## Crystals of two elements, maximum atomic spin moments

Listed below are the maximum atomic spin moments of 11 crystals of two elements, as calculated with revPBE in GPAW 26.7.0. Before these calculations, all structures were relaxed with PBE. The mean atomic mass in the table is not a calculated result. It follows directly from the formula.

| crystal | structure | max. spin moment of an atom (μB) | mean atomic mass (u) |
|---|---|---|---|
| FeCo | CsCl type | 2.8 | 57 |
| FePt3 | P4/mmm | 3.3 | 160 |
| MnS | rock salt | 4.1 | 43 |
| Fe2As | P-62m | 2.3 | 62 |
| Ni3Pt | Cu3Au type | 0.7 | 93 |
| RuH3 | R-3c | 0.3 | 26 |
| Fe2P | P-62m | 2.2 | 48 |
| CuRh | WC type | 0.3 | 83 |
| Cr2Te3 | R-3 | 3.0 | 97 |
| FeF3 | R-3c | 4.2 | 28 |
| FeNi3 | Cu3Au type | 2.9 | 58 |

Among the entries, 6 crystals contain iron. Their maximum atomic spin moment averages 3.0 μB, and that of the other crystals 1.7 μB. For these crystals, the mean atomic mass and the maximum atomic spin moment appear to be unrelated.